Here you will find 7 crystals of space group I-4m2 that contain oxygen together with their net spin moment per atom and density. Every value comes from an r2SCAN calculation run in VASP 6.6.1.

| crystal | net moment per atom (μB) | density (g/cm³) |
|---|---|---|
| TaVO4 | 0.333 | 6.71 |
| TiVO4 | 0.167 | 4.06 |
| CdCo4O5 | 1.201 | 5.67 |
| TiNbSiGeO8 | 0.083 | 4.80 |
| Zn4CuO5 | 0.100 | 5.71 |
| TiTaO4 | 0.136 | 6.46 |
| TiNbO4 | 0.126 | 4.57 |

If you sort by density, TaVO4 comes out on top with 6.71 g/cm³, while TiVO4 sits at the bottom with 4.06 g/cm³. We see no clear connection between density and net spin moment per atom across these crystals. CdCo4O5 and Zn4CuO5 have nearly the same density (5.67 g/cm³ and 5.71 g/cm³), but their net spin moments per atom clearly differ: 1.201 μB against 0.100 μB.